## Distance to the site's neighbours and maximum atomic spin moment for point defects in crystals that contain fluorine

For this exercise, 10 point defects in crystals that contain fluorine were calculated with r2SCAN in VASP, and the table gives their distance to the site's neighbours and maximum atomic spin moment.

```
crystal,crystal structure,defect,mean distance to neighbours (Å),max. spin moment of an atom (μB)
PbClF,P4/nmm,"S-doped, cell of 24 atoms",3.31,0.52
Cs2PtF6,P-3m1,16.7% Sr,2.87,0.22
Rb2NaYF6,Fm-3m,"Zr-doped, cell of 40 atoms",2.12,0.76
Sr3AlO4F,I4/mcm,"Cd-doped, cell of 36 atoms",2.10,0.20
YScF6,Fm-3m,"Ti-doped, cell of 32 atoms",2.00,0.90
MgF2,P3_121,16.7% O,1.95,0.75
KIF4,I4/mcm,"Se-doped, cell of 24 atoms",1.92,0.51
LiRhF6,R-3,"Ir-doped, cell of 32 atoms",1.88,1.45
Cs2CoF6,Fm-3m,"Al-doped, cell of 36 atoms",1.82,1.05
FeF3,R-3c,"O-doped, cell of 32 atoms",1.79,4.33
```

Crystals with a larger maximum atomic spin moment mostly have a smaller distance to the site's neighbours. Not every pair follows this. Although S-doped PbClF has a larger maximum atomic spin moment than Cd-doped Sr3AlO4F (0.52 μB against 0.20 μB), its distance to the site's neighbours is larger (3.31 Å against 2.10 Å). The distance to the site's neighbours ranges from 1.79 Å for O-doped FeF3 up to 3.31 Å for S-doped PbClF.